### Electron–phonon coupling constant, volume per atom and phonon-limited resistivity at 300 K of crystals of space group Cmmm

Below you'll find the electron–phonon coupling constant, volume per atom and phonon-limited resistivity at 300 K of 15 crystals of space group Cmmm. Everything was calculated in the unnamed code at the PBEsol level. The mean atomic mass follows directly from the chemical formula, so no calculation was needed for it.

\begin{tabular}{lrrrr}
\hline
crystal & electron–phonon coupling λ & volume per atom (Å³) & mean atomic mass (u) & resistivity from phonons at 300 K (μΩ cm) \\
\hline
TaW & 0.39 & 16.498 & 182 & 6 \\
PdPt3 & 0.43 & 14.877 & 173 & 9 \\
RuW & 0.36 & 14.582 & 142 & 15 \\
NbW & 0.27 & 16.430 & 138 & 4 \\
VW & 0.38 & 14.341 & 117 & 7 \\
Nb3Ag & 0.47 & 17.243 & 97 & 17 \\
NbMo & 0.31 & 16.275 & 94 & 5 \\
ZrTa3C4 & 0.62 & 11.317 & 85 & 18 \\
TiTa3C4 & 0.62 & 10.702 & 80 & 15 \\
Al3RhRu2 & 0.29 & 13.144 & 64 & 9 \\
Al3NiRu2 & 0.12 & 12.723 & 57 & 5 \\
Zr3TiN4 & 0.74 & 11.213 & 47 & 16 \\
Al3Cu & 0.40 & 14.702 & 36 & 5 \\
TiAl3 & 0.31 & 15.897 & 32 & 12 \\
V4C3O & 0.63 & 8.839 & 32 & 34 \\
\hline
\end{tabular}

The range of electron–phonon coupling constant runs from 0.12 for Al3NiRu2 up to 0.74 for Zr3TiN4. Roughly speaking, crystals with a higher phonon-limited resistivity at 300 K tend to have a larger electron–phonon coupling constant too. Al3RhRu2 and Al3Cu don't follow the trend. The phonon-limited resistivity at 300 K of Al3RhRu2 is 9 μΩ cm, that of Al3Cu 5 μΩ cm, yet Al3RhRu2 has the smaller electron–phonon coupling constant: 0.29 against 0.40.